# Calculated outward shift of the neighbours, gap between filled and empty levels and defect formation energy for oxygen vacancies

We calculated outward shift of the neighbours, gap between filled and empty levels and defect formation energy for 9 oxygen vacancies with PBE, using the unnamed plane-wave code. The table gives the results.

<table>
<tr><th>crystal</th><th>crystal structure</th><th>defect</th><th>mean outward shift of neighbours (Å)</th><th>gap between filled and empty levels (eV)</th><th>defect formation energy (eV)</th></tr>
<tr><td>ScAl3O6</td><td>R3</td><td>O vacancy (site 2 of 2), cell of 39 atoms</td><td>0.0</td><td>1.974</td><td>6.53</td></tr>
<tr><td>VS2O8</td><td>R3</td><td>O vacancy (site 3 of 8), cell of 32 atoms</td><td>0.6</td><td>0.203</td><td>2.05</td></tr>
<tr><td>SiO2</td><td>Imma</td><td>O vacancy (site 2 of 3), cell of 35 atoms</td><td>-0.3</td><td>5.250</td><td>5.34</td></tr>
<tr><td>AlGa3O6</td><td>Cm</td><td>O vacancy (site 3 of 6), cell of 39 atoms</td><td>0.0</td><td>1.962</td><td>4.71</td></tr>
<tr><td>Mg2Zn3O5</td><td>R3m</td><td>O vacancy (site 4 of 5), cell of 29 atoms</td><td>-0.1</td><td>1.075</td><td>4.21</td></tr>
<tr><td>Sc2TaNbO8</td><td>P2</td><td>O vacancy (site 3 of 4), cell of 23 atoms</td><td>0.0</td><td>0.675</td><td>6.54</td></tr>
<tr><td>ZrTi2Pb3O9</td><td>Cmm2</td><td>O vacancy (next to 1 Ti), cell of 29 atoms</td><td>0.1</td><td>0.619</td><td>5.02</td></tr>
<tr><td>MgGeO3</td><td>C2/m</td><td>O vacancy (site 3 of 3), cell of 29 atoms</td><td>-0.3</td><td>2.376</td><td>3.35</td></tr>
<tr><td>BaTi2PbO6</td><td>Imm2</td><td>O vacancy (site 3 of 3), cell of 29 atoms</td><td>0.1</td><td>0.323</td><td>5.07</td></tr>
</table>

The defect formation energy varies without clear regard to the gap between filled and empty levels. Similar gap between filled and empty levels does not mean similar defect formation energy: the O vacancy in ScAl3O6 and the O vacancy in AlGa3O6 have 1.974 eV and 1.962 eV, but 6.53 eV and 4.71 eV. Of the crystals listed, the O vacancy in Sc2TaNbO8 has the highest defect formation energy (6.54 eV) and the O vacancy in VS2O8 the lowest defect formation energy (2.05 eV). All defects are neutral. Their energies refer to exchange of atoms with the pure elements.